The table below lists the minimum direct gaps of 7 crystals that contain caesium, as calculated with HSEsol in VASP. The crystal structures used here had previously been relaxed with PBEsol. Mean atomic masses were derived from the formulas and are not outputs of the calculations.

| crystal | structure | mean atomic mass (u) | minimum direct gap (eV) |
|---|---|---|---|
| Cs2SnBr6 | Fm-3m | 95.99 | 2.3 |
| CsTlF2 | P4/mmm | 93.82 | 4.4 |
| CsAgF2 | P4/mmm | 69.69 | 3.6 |
| Cs2SnCl6 | Fm-3m | 66.36 | 3.9 |
| Cs2ScAgCl6 | P4/mmm | 63.13 | 3.8 |
| Cs4TiSnCl12 | P4/mmm | 62.42 | 3.7 |
| Cs2LiVS4 | Fddd | 56.49 | 2.6 |

The mean atomic masses and minimum direct gaps in the table show no consistent connection. Of the crystals listed, CsTlF2 has the largest minimum direct gap, 4.4 eV, and Cs2SnBr6 has the smallest minimum direct gap, 2.3 eV.